A table of films that contain silicon with their electron affinity, band gap and ionisation energy

Calculations with r2SCAN+rVV10 in the unnamed plane-wave code supply the electron affinity, band gap and ionisation energy of 9 films that contain silicon, and these values make up the table below.

| crystal | crystal structure | film | electron affinity (eV) | band gap (eV) | ionisation energy (eV) |
|---|---|---|---|---|---|
| WSiC2(11-20) | P3m1 | 7.7 Å | 4.7 | 0.18 | 4.9 |
| Si2Sn(11-20) | P3m1 | 8.3 Å, H-capped | 3.4 | 1.38 | 4.8 |
| Si2Ge(11-20) | P3m1 | 5.8 Å, H-capped | 3.2 | 1.72 | 4.9 |
| Si3Ge(11-20) | R3m | 3.9 Å, H-capped | 2.8 | 2.38 | 5.2 |
| SiGeN2O(010) | Cm | 9.0 Å | 4.4 | 2.45 | 6.8 |
| SiGeO4(110) | I4_1md | 4.3 Å | 5.1 | 3.96 | 9.1 |
| ThHfSi2O8(100) | I-4m2 | 3.4 Å | 3.1 | 4.20 | 7.3 |
| Y2Si2O7(110) | C2/m | 5.4 Å | 2.1 | 4.27 | 6.3 |
| Cs2SiF6(110) | Fm-3m | 12.5 Å | 0.8 | 7.46 | 8.2 |

The band gap ranges from 0.18 eV for WSiC2(11-20) to 7.46 eV for Cs2SiF6(110). On the whole, crystals with a higher ionisation energy also have a larger band gap. The tendency does not hold in every case. Compare SiGeO4(110) and Y2Si2O7(110): the former has the higher ionisation energy (9.1 eV against 6.3 eV), but its band gap is smaller (3.96 eV against 4.27 eV).